Table of density of states at the Fermi level, density and mean nearest-neighbour distance, calculated with PBEsol in the unnamed code, covering 7 crystals that contain indium.

| crystal | structure | DOS at the Fermi level (states/eV per atom) | density (g/cm³) | mean nearest-neighbour distance (Å) |
|---|---|---|---|---|
| AlInCO | P3m1 | 0.184 | 5.0 | 2.00 |
| Ti4In2NO | P-3m1 | 0.712 | 6.7 | 2.30 |
| InBi | R-3m | 0.563 | 9.4 | 3.41 |
| Cs2InCuCl6 | Fm-3m | 0.094 | 4.2 | 2.71 |
| AlInSn4O2 | P-6m2 | 0.424 | 6.4 | 2.63 |
| AlInC | half-Heusler | 0.282 | 5.3 | 2.50 |
| In9Pb | C2 | 0.432 | 7.9 | 3.15 |

Most crystals with a higher density of states at the Fermi level have a higher density too, but the trend is not strict. Against the trend, Ti4In2NO has a density of 6.7 g/cm³, lower than the 9.4 g/cm³ of InBi, even though its density of states at the Fermi level of 0.712 states/eV per atom is higher than the 0.563 states/eV per atom of InBi. The highest density of states at the Fermi level in the table is that of Ti4In2NO (0.712 states/eV per atom), the lowest that of Cs2InCuCl6 (0.094 states/eV per atom).